Minimum direct gaps of crystals of three elements

We calculated the minimum direct gaps of 21 crystals of three elements with TASK, running the calculations in GPAW 26.7.0. The table gathers the results. Before these calculations, the crystal structures had been relaxed with a different method, PBEsol. The mean atomic mass in the table is not a result of the calculations. It follows directly from the chemical formula.

```
crystal                    minimum direct gap (eV)  mean atomic mass (u)
Na3ClO (Pm-3m)                                4.71                 24.08
TiPtSi (half-Heusler)                         2.26                 90.34
GaInAs2 (P-4m2)                               0.89                 83.60
ZnBeSe2 (R3m)                                 3.98                 58.08
Cd2TeSe (P3m1)                                1.52                107.85
LiCoO2 (R-3m)                                 1.87                 24.47
VCu3Te4 (P-43m)                               1.18                 94.00
PbZrO3 (cubic perovskite)                     3.84                 69.28
KLaS2 (R-3m)                                  4.21                 60.53
CdHgS2 (Pmn2_1)                               1.48                 94.28
GaBAs2 (R3m)                                  0.83                 57.59
Mg3H3N (Pm-3m)                                5.80                 12.85
GaAlAs2 (P3m1)                                1.79                 61.64
ZnSnP2 (I-42d)                                1.90                 61.51
YAl7N8 (P3m1)                                 3.68                 24.36
Cd2AsCl (R3m)                                 0.15                 83.80
Cs2PtI6 (Fm-3m)                               0.99                135.81
NaInS2 (R-3m)                                 3.33                 50.48
YNiSb (half-Heusler)                          1.48                 89.79
Mg3BiH3 (Pm-3m)                               3.77                 40.70
YAlO3 (R-3c)                                  6.59                 32.78
```

Sort the rows by minimum direct gap and the mean atomic mass mostly drops as you go, so a larger minimum direct gap usually means a lower mean atomic mass. The trend breaks for TiPtSi and GaBAs2: TiPtSi has a larger minimum direct gap (2.26 eV, against 0.83 eV for GaBAs2), but the mean atomic mass of TiPtSi is higher, at 90.34 u against 57.59 u. The 4 crystals that contain arsenic have a mean minimum direct gap of 0.92 eV. For the others the mean is 3.09 eV.